The table lists the band gap and maximum atomic spin moment of 7 crystals that contain iron, as calculated with HSE06 in the unnamed plane-wave code. The crystal structures had been relaxed beforehand with rVV10. No calculation is involved in the mean atomic mass, which is fixed by the formula.

```
crystal,structure,band gap (eV),max. spin moment of an atom (μB),mean atomic mass (u)
NbFeSe2S2,P-6m2,0.000,2.82,61.80
NbFeS4,P-6m2,0.000,2.70,46.17
FeCl3,R-3,3.049,4.12,40.55
VFeP2S6,C2,2.320,3.46,36.11
FeNiH4O4,P2/m,2.593,3.52,18.26
FeH2O2,P-3m1,2.567,3.53,17.97
MnFeH4O4,P2/m,2.478,4.32,17.88
```

The 3 crystals that contain sulfur have a mean band gap of 0.773 eV, against 2.672 eV for the remaining crystals. Crystals with a larger band gap mostly have a larger maximum atomic spin moment as well. One exception is given by FeNiH4O4 and MnFeH4O4, with values of band gap of 2.593 eV and 2.478 eV and values of maximum atomic spin moment of 3.52 μB and 4.32 μB. Here the crystal with the larger band gap, FeNiH4O4, has the smaller maximum atomic spin moment.